### Calculated shear modulus, transverse speed of sound and mean nearest-neighbour distance of crystals of space group R3m

Listed here are the shear modulus, transverse speed of sound and mean nearest-neighbour distance of 18 crystals of space group R3m, each value calculated with PET-OMAD-S in UPET 0.3.1.

```
crystal       shear modulus (GPa)  transverse speed of sound (km/s)  mean nearest-neighbour distance (Å)
Zn2TeSe                        24                              2.10                               2.4889
AgPtRu3                       104                              2.72                               2.6355
Mg2Zn3SeS4                     24                              2.59                               2.3548
HfTiC                          61                              2.59                               2.1555
RbBrO3                         12                              1.76                               1.9549
Al2Ga5Sb3As4                   32                              2.53                               2.5043
LiGaSe2                        15                              1.90                               2.3742
Be4CdS5                        45                              3.76                               2.1235
Ga4CdBi4S                      17                              1.55                               2.6318
Ge11Pb3                        22                              1.87                               2.5286
Ga7As5P2                       38                              2.77                               2.4064
CuGePS                         37                              2.86                               2.2142
GaInAsN                        16                              1.65                               2.2382
ZnInBiTe                       17                              1.62                               2.7429
Ga2In5As7                      26                              2.19                               2.5632
Sn4TeSeS6                      24                              2.22                               2.6182
Cd5Se4S                        15                              1.64                               2.5987
AlIn4As5                       26                              2.22                               2.5793
```

In this table the highest shear modulus belongs to AgPtRu3, with 104 GPa, and the lowest shear modulus to RbBrO3, with 12 GPa. Where the transverse speed of sound is higher, the shear modulus tends to be higher too. The tendency does not hold for RbBrO3 and Ga4CdBi4S. The transverse speed of sound of RbBrO3 is higher (1.76 km/s against 1.55 km/s), but its shear modulus (12 GPa) is lower than that of Ga4CdBi4S (17 GPa). The crystals AgPtRu3 and Ga7As5P2 have nearly the same transverse speed of sound (2.72 km/s and 2.77 km/s), but their shear modulus differs clearly: 104 GPa against 38 GPa.

Whether all of these crystals can actually be made is not settled by calculations like these, and some exist only on paper.